Computed electron affinity, band gap and ionisation energy for films that contain lead

Each of the 10 films that contain lead in the table was calculated with LDA using GPAW, and the columns give their electron affinity, band gap and ionisation energy.

```
crystal          crystal structure                     film  electron affinity (eV)  band gap (eV)  ionisation energy (eV)
BaSnPbO4(001)                    –  13 Å, Pb at the surface                     3.0          2.397                   5.431
Pb3SeS2(11-20)               P-3m1                    4.2 Å                     3.5          1.528                   4.982
ZrPbS3(010)                   Pnma                    5.6 Å                     4.2          1.435                   5.668
Pb2TeSe(11-20)                R-3m                    4.4 Å                     3.8          1.150                   4.916
PbS(001)                 rock salt                   11.7 Å                     3.6          1.021                   4.599
Pb3TeSeS(11-20)               P3m1                    8.6 Å                     4.0          0.928                   4.894
SnPbTe2(11-20)                R-3m                    8.9 Å                     4.2          0.528                   4.735
Pb2SeS(110)                 P4/mmm                    8.9 Å                     4.0          0.516                   4.482
SiPbO4(100)                 Pmn2_1                    6.0 Å                     7.4          0.379                   7.780
SnPb2TeSe2(110)             I4/mmm                    9.2 Å                     4.1          0.202                   4.268
```

The largest band gap in the table belongs to BaSnPbO4(001) (2.397 eV), the smallest to SnPb2TeSe2(110) (0.202 eV). There is a general tendency in the table for the band gap to be smaller when the electron affinity is larger. The trend does not hold for ZrPbS3(010) and Pb3TeSeS(11-20). With 4.2 eV, ZrPbS3(010) has the larger electron affinity (against 4.0 eV for Pb3TeSeS(11-20)), but its band gap is larger: 1.435 eV against 0.928 eV.